### Table of elastic constant C44, mean nearest-neighbour distance and shear modulus for crystals that contain iron

The following entries cover 14 crystals that contain iron. Their elastic constant C44, mean nearest-neighbour distance and shear modulus are calculated values, obtained with SevenNet-l3i5 in SevenNet.

| crystal | structure | C44 (GPa) | mean nearest-neighbour distance (Å) | shear modulus (GPa) |
|---|---|---|---|---|
| MnCr4FeB4 | P4/m | 207.2 | 2.050 | 143.3 |
| FeCo2Ni | P4/mmm | 160.3 | 2.403 | 121.0 |
| Ba2NbFeO6 | P4/mmm | 85.2 | 2.179 | 82.0 |
| TaMnFe4 | P-6m2 | 67.3 | 2.462 | 75.8 |
| MnFeNi3Pt3 | P4mm | 73.9 | 2.547 | 70.5 |
| FePd3 | Cu3Au type | 86.4 | 2.756 | 70.3 |
| Fe2Ni5Pt | P4/mmm | 91.1 | 2.508 | 68.9 |
| FeNi2 | I4/mmm | 115.5 | 2.486 | 61.9 |
| VFeNi3Pd3 | P-4m2 | 79.1 | 2.587 | 61.2 |
| FeNiPt | P3m1 | 35.1 | 2.488 | 56.4 |
| V6FePd | Pm-3 | 60.4 | 2.375 | 55.4 |
| LaYFe2O6 | P-3m1 | 75.6 | 2.044 | 48.0 |
| FeRhSi | P-62m | 64.8 | 2.436 | 45.8 |
| FeNiRu2Si8 | R3m | 51.9 | 2.350 | 21.0 |

Across the table, the shear modulus does not follow the mean nearest-neighbour distance in any evident way. With a mean nearest-neighbour distance of 2.403 Å, FeCo2Ni nearly matches V6FePd (2.375 Å). Its shear modulus of 121.0 GPa, however, is clearly different from the 55.4 GPa of V6FePd. No crystal in the table exceeds the mean nearest-neighbour distance of FePd3, which is 2.756 Å, and none falls below that of LaYFe2O6, which is 2.044 Å.